Calculated with PBEsol in the unnamed code, the refractive index and density of 10 crystals of four elements are collected in the table below. Unlike the other columns, the mean atomic mass comes from the formula rather than from the calculations.

| crystal | structure | long-wavelength refractive index | density (g/cm³) | mean atomic mass (u) |
|---|---|---|---|---|
| TaZnCdN3 | C2/m | 3.37 | 9.66 | 66.79 |
| Al2GaCu3S6 | C2/m | 2.78 | 3.79 | 42.22 |
| InPSe2S2 | C2 | 2.64 | 3.98 | 61.31 |
| MgZn3Se2S2 | C2 | 2.47 | 4.26 | 55.31 |
| TiZn2SnO6 | R3 | 2.33 | 6.03 | 39.33 |
| AuCSN | R3m | 2.33 | 5.13 | 63.76 |
| Mg3ZnSe2S2 | C2 | 2.22 | 3.20 | 45.04 |
| CaMgCdO3 | C2/m | 1.99 | 4.42 | 37.46 |
| Mg3ZnC4N8 | R-3m | 1.95 | 2.88 | 18.65 |
| CsAsH2O4 | P2_1/m | 1.61 | 3.63 | 34.23 |

The refractive index and the mean atomic mass tend to rise together: crystals with a higher refractive index mostly show a higher mean atomic mass. With a refractive index of 2.78, Al2GaCu3S6 exceeds AuCSN (2.33) in this respect, yet the mean atomic mass of Al2GaCu3S6, 42.22 u, is lower than that of AuCSN, 63.76 u. At 3.37, the refractive index of TaZnCdN3 is the highest in the set. That of CsAsH2O4, 1.61, is the lowest. The 3 crystals that contain oxygen have a mean refractive index of 1.98, the others one of 2.54.